**Films with (100) faces with their calculated density of states near the Fermi level and surface energy**

The table lists the density of states near the Fermi level and surface energy of 18 films with (100) faces. All values were calculated with PBE in VASP.

| crystal | crystal structure | film | DOS within 0.2 eV of the Fermi level (states/eV per atom) | surface energy (J/m²) |
|---|---|---|---|---|
| Hf4CdPt(100) | C2/m | 5.8 Å | 2.136 | 2.56 |
| FeRh2Sb(100) | I4/mmm | 4.0 Å | 1.171 | 1.46 |
| PtMo(100) | Pmma | 6.8 Å | 1.165 | 2.30 |
| Zr2InNi2(100) | P4/mbm | 7.2 Å | 1.025 | 1.85 |
| TiNi4W(100) | C2/m | 11.7 Å | 0.950 | 2.48 |
| Al2CoNi(100) | I4/mmm | 4.1 Å | 0.806 | 1.86 |
| Pt3W(100) | I4/mmm | 9.8 Å | 0.781 | 2.30 |
| MgMnGe(100) | P4/nmm | 7.8 Å | 0.727 | 1.29 |
| TiPdSi2(100) | Pmn2_1 | 5.9 Å | 0.680 | 1.15 |
| CoAuGe2(100) | Pmn2_1 | 5.5 Å | 0.601 | 0.93 |
| ZrNiGe2(100) | Pmn2_1 | 5.9 Å | 0.586 | 1.21 |
| IrWO4(100) | Cmmm | 13.2 Å | 0.502 | 1.58 |
| CoNiMoSi6(100) | I4mm | 7.3 Å | 0.486 | 1.38 |
| Sr2CuO3(100) | Immm | 3.6 Å | 0.469 | 0.83 |
| WMoN2(100) | Pnnm | 7.4 Å | 0.428 | 1.93 |
| ZnAl4Cu(100) | I422 | 12.4 Å | 0.405 | 0.99 |
| Ag(100) | C2/m | 7.3 Å | 0.321 | 0.89 |
| Na4PdPtAs4(100) | C2/m | 20.4 Å | 0.152 | 0.24 |

Among these crystals, Hf4CdPt(100) has the highest surface energy (2.56 J/m²) and Na4PdPtAs4(100) the lowest surface energy (0.24 J/m²). In most pairs of crystals, the one with the higher surface energy also has the higher density of states near the Fermi level. WMoN2(100) and MgMnGe(100) go against this. Although WMoN2(100) has the higher surface energy of the two (1.93 J/m² and 1.29 J/m²), its density of states near the Fermi level of 0.428 states/eV per atom is lower than the 0.727 states/eV per atom of MgMnGe(100). The mean surface energy is 2.07 J/m² for the 4 crystals that contain tungsten and 1.35 J/m² for all others.